## Screening of crystals that contain iron by degree of spin polarisation near the Fermi level, volume per atom and net spin moment per atom

Here are 10 crystals that contain iron with their degree of spin polarisation near the Fermi level, volume per atom and net spin moment per atom. Every value was computed with AM05, and the runs were done in VASP 6.6.1.

| crystal | structure | degree of spin polarisation (%) | volume per atom (Å³) | net moment per atom (μB) |
|---|---|---|---|---|
| MnFe2CoPt2 | P4/mmm | 43.64 | 12.837 | 1.961 |
| Fe3CoNiPt | P4mm | 64.65 | 11.731 | 1.794 |
| FeNi | CsCl type | 79.10 | 11.023 | 1.737 |
| MnFeNiPt | Pmmm | 25.23 | 12.029 | 1.406 |
| FeRu | CsCl type | 24.03 | 12.265 | 1.405 |
| MnFeCo3Ni3 | P4mm | 0.66 | 10.490 | 1.316 |
| Fe2CoSn | F-43m | 19.28 | 12.713 | 1.315 |
| Fe3Si | Fm-3m | 2.88 | 10.544 | 1.224 |
| Fe2Ni5Pt | P4/mmm | 60.86 | 11.246 | 1.171 |
| FeGe | P6/mmm | 58.79 | 13.714 | 0.636 |

FeGe stands out with the largest volume per atom in the table (13.714 Å³), and MnFeCo3Ni3 has the smallest volume per atom (10.490 Å³). Sorting by degree of spin polarisation near the Fermi level leaves the volume per atom without a clear pattern. The mean volume per atom is 11.304 Å³ among the 5 crystals that contain nickel and 12.415 Å³ among the rest.